# Table of density, mean nearest-neighbour distance and formation energy for crystals that contain indium

Calculations with r2SCAN in the unnamed code give the density, mean nearest-neighbour distance and formation energy of the 7 crystals that contain indium shown in the table.

```
crystal               structure  density (g/cm³)  mean nearest-neighbour distance (Å)  formation energy (eV/atom)
InWO3          cubic perovskite            9.172                               2.1516                      −1.669
InAuSn2                  P4/mmm            9.515                               3.2019                       0.125
In4SbAs2P                  Cmmm            6.679                               2.8113                      −0.100
Ga6In6Sb9AsP2                P1            5.444                               2.5736                      −0.251
Al2InN3                  Cmc2_1            4.917                               1.9346                      −1.064
InSn3                    I4/mmm            7.233                               3.3108                       0.170
GaIn2SbAs2                 P3m1            5.506                               2.6136                      −0.279
```

The largest mean nearest-neighbour distance in the table belongs to InSn3, with 3.3108 Å. The smallest belongs to Al2InN3, with 1.9346 Å. As a rule, though not without exception, a crystal with a higher formation energy also has a larger mean nearest-neighbour distance. An exception: Ga6In6Sb9AsP2 has a higher formation energy than GaIn2SbAs2 (−0.251 eV/atom and −0.279 eV/atom), but the mean nearest-neighbour distance of Ga6In6Sb9AsP2, 2.5736 Å, is smaller than that of GaIn2SbAs2, 2.6136 Å.

Calculations of this kind do not show whether all of these crystals can be made. Some of them exist only on paper.